The table below lists the ionisation energy, electron affinity and minimum direct gap of 14 films that contain nitrogen, which I calculated with HSE06 in the unnamed plane-wave code. The crystal structures had been relaxed with PBEsol before these calculations.

| crystal | crystal structure | film | ionisation energy (eV) | electron affinity (eV) | minimum direct gap (eV) |
|---|---|---|---|---|---|
| Sn3N4(0001) | P6_3/m | 8.6 Å | 6.38 | 5.3 | 1.1 |
| ZnCd3Ge4N8(010) | – | 14 Å, Zn at the surface | 6.84 | 4.6 | 2.3 |
| In2PN(110) | Pmc2_1 | 16.6 Å | 5.63 | 4.6 | 1.1 |
| GaAgBrN(11-20) | R3m | 6.7 Å | 6.42 | 4.5 | 2.0 |
| GaIn3N4(11-20) | R3m | 5.2 Å | 5.70 | 4.3 | 1.4 |
| Ga2AsN(11-20) | P3m1 | 9.0 Å | 5.00 | 4.0 | 1.0 |
| Sc3GaIn2N6(010) | C2/m | 9.6 Å | 4.57 | 2.9 | 1.6 |
| Sc4AlN5(100) | I4/m | 13.9 Å | 4.20 | 2.7 | 1.9 |
| Sr10Br2N5F3(001) | – | 13 Å, Br at the surface | 4.29 | 2.2 | 2.1 |
| YSc2N3(110) | I4/mmm | 4.6 Å | 3.42 | 2.0 | 1.4 |
| Y2ScGaN4(11-20) | R3m | 6.6 Å | 3.79 | 1.7 | 2.0 |
| Sr10N5Cl2F3(001) | – | 13 Å, Cl at the surface | 3.64 | 1.4 | 2.2 |
| Sr2NF(001) | – | 13 Å, F at the surface | 2.90 | 1.2 | 1.7 |
| Sr10H2N5F3(001) | – | 13 Å, H at the surface | 3.01 | 1.1 | 1.9 |

The smallest electron affinity belonged to Sr10H2N5F3(001) (1.1 eV) and the largest electron affinity to Sn3N4(0001) (5.3 eV). Crystals with a larger electron affinity mostly had a higher ionisation energy as well. This did not hold for Sn3N4(0001) compared with ZnCd3Ge4N8(010). With a larger electron affinity of 5.3 eV against 4.6 eV, Sn3N4(0001) still had a lower ionisation energy, 6.38 eV against 6.84 eV. Averaged over the 4 crystals that contain fluorine, the electron affinity was 1.5 eV. For the others the mean was 3.7 eV.